**Point defects in crystals that contain iron: defect formation energy and maximum shift of a host atom**

Below are defect formation energy and maximum shift of a host atom of 9 point defects in crystals that contain iron. All values were calculated with SevenNet-0 using SevenNet 0.13.0.

| crystal | crystal structure | defect | defect formation energy (eV) | max. shift of a host atom (Å) |
|---|---|---|---|---|
| FePI | Pmn2_1 | P vacancy, cell of 23 atoms | 1.9 | 0.54 |
| NbAlFe2 | Heusler | Nb-on-Al antisite, cell of 32 atoms | 1.7 | 0.09 |
| AlFe3N4 | R3m | Fe vacancy (site 1 of 3), cell of 31 atoms | 1.4 | 0.19 |
| FeNi | WC type | Fe vacancy, cell of 35 atoms | 1.1 | 0.03 |
| Zr6Al2Fe | P-62m | Fe-on-Al antisite, cell of 27 atoms | 0.8 | 0.36 |
| FeNiP | P-62m | Ni vacancy, cell of 26 atoms | 0.5 | 0.16 |
| MnFeCo3Ni3 | R-3m | Fe-on-Mn antisite, cell of 32 atoms | 0.0 | 0.02 |
| Zr2Fe | I4/mcm | H interstitial, cell of 25 atoms | -0.3 | 0.04 |
| Fe4Co3Ni | Im-3m | Fe-on-Ni antisite, cell of 32 atoms | -0.3 | 0.01 |

For the remaining entries the mean defect formation energy is 0.5 eV, against 1.3 eV for the 3 that contain aluminium. Where the maximum shift of a host atom is larger, the defect formation energy is usually higher too. Compare the Fe-on-Al antisite in Zr6Al2Fe with the Nb-on-Al antisite in NbAlFe2: maximum shift of a host atom 0.36 Å and 0.09 Å, defect formation energy 0.8 eV and 1.7 eV. Here the larger maximum shift of a host atom comes with the lower defect formation energy. The Ni vacancy in FeNiP is another exception. Its maximum shift of a host atom is larger than that of the Fe vacancy in FeNi (0.16 Å against 0.03 Å), yet its defect formation energy is lower than that of the Fe vacancy in FeNi (0.5 eV against 1.1 eV). The defects carry no charge. Each energy assumes atoms are exchanged with the pure elements.